# A survey of crystals that contain sulfur by calculated mean nearest-neighbour distance, density and formation energy

For 13 crystals that contain sulfur, the mean nearest-neighbour distance, density and formation energy listed here were calculated with PET-OMat-S+D3(BJ), using UPET. The mean atomic mass in the table is not a result of the calculations but follows from the formula. Whether every one of these crystals can be made is not something these calculations reveal, and some exist only on paper.

```json
[
  {"crystal": "ZnS (P3m1)", "mean nearest-neighbour distance (Å)": 2.329, "mean atomic mass (u)": 49, "density (g/cm³)": 4.16, "formation energy (eV/atom)": -0.875},
  {"crystal": "TiPtS4 (P2/m)", "mean nearest-neighbour distance (Å)": 2.402, "mean atomic mass (u)": 62, "density (g/cm³)": 5.59, "formation energy (eV/atom)": -0.867},
  {"crystal": "Mo3TeSeS4 (Cm)", "mean nearest-neighbour distance (Å)": 2.443, "mean atomic mass (u)": 69, "density (g/cm³)": 6.04, "formation energy (eV/atom)": -0.832},
  {"crystal": "Ga5CuS8 (P-42m)", "mean nearest-neighbour distance (Å)": 2.272, "mean atomic mass (u)": 48, "density (g/cm³)": 3.93, "formation energy (eV/atom)": -0.740},
  {"crystal": "Ga4SeS3 (P3m1)", "mean nearest-neighbour distance (Å)": 2.379, "mean atomic mass (u)": 57, "density (g/cm³)": 4.24, "formation energy (eV/atom)": -0.673},
  {"crystal": "VSnS4 (P3m1)", "mean nearest-neighbour distance (Å)": 2.469, "mean atomic mass (u)": 50, "density (g/cm³)": 4.13, "formation energy (eV/atom)": -0.654},
  {"crystal": "HfGeSn3Se5S5 (P3m1)", "mean nearest-neighbour distance (Å)": 2.608, "mean atomic mass (u)": 77, "density (g/cm³)": 5.54, "formation energy (eV/atom)": -0.600},
  {"crystal": "In2SeS (R3m)", "mean nearest-neighbour distance (Å)": 2.600, "mean atomic mass (u)": 85, "density (g/cm³)": 5.11, "formation energy (eV/atom)": -0.540},
  {"crystal": "Si2TeS3 (Cm)", "mean nearest-neighbour distance (Å)": 2.206, "mean atomic mass (u)": 47, "density (g/cm³)": 2.89, "formation energy (eV/atom)": -0.532},
  {"crystal": "Sn4SeS7 (P3m1)", "mean nearest-neighbour distance (Å)": 2.597, "mean atomic mass (u)": 65, "density (g/cm³)": 4.67, "formation energy (eV/atom)": -0.521},
  {"crystal": "CoSbS (P2_13)", "mean nearest-neighbour distance (Å)": 2.361, "mean atomic mass (u)": 71, "density (g/cm³)": 7.37, "formation energy (eV/atom)": -0.511},
  {"crystal": "In8Te2Se3S3 (Cm)", "mean nearest-neighbour distance (Å)": 2.645, "mean atomic mass (u)": 94, "density (g/cm³)": 5.25, "formation energy (eV/atom)": -0.459},
  {"crystal": "Cd6Te4SeS (P3)", "mean nearest-neighbour distance (Å)": 2.676, "mean atomic mass (u)": 108, "density (g/cm³)": 5.62, "formation energy (eV/atom)": -0.425}
]
```

In general, a higher mean atomic mass goes together with a larger mean nearest-neighbour distance, though not in every case. For CoSbS, the mean atomic mass of 71 u exceeds the 50 u of VSnS4, yet its mean nearest-neighbour distance is smaller, 2.361 Å against 2.469 Å, contrary to the trend. Of the crystals listed, Cd6Te4SeS has the largest mean nearest-neighbour distance, 2.676 Å, and Si2TeS3 the smallest, 2.206 Å.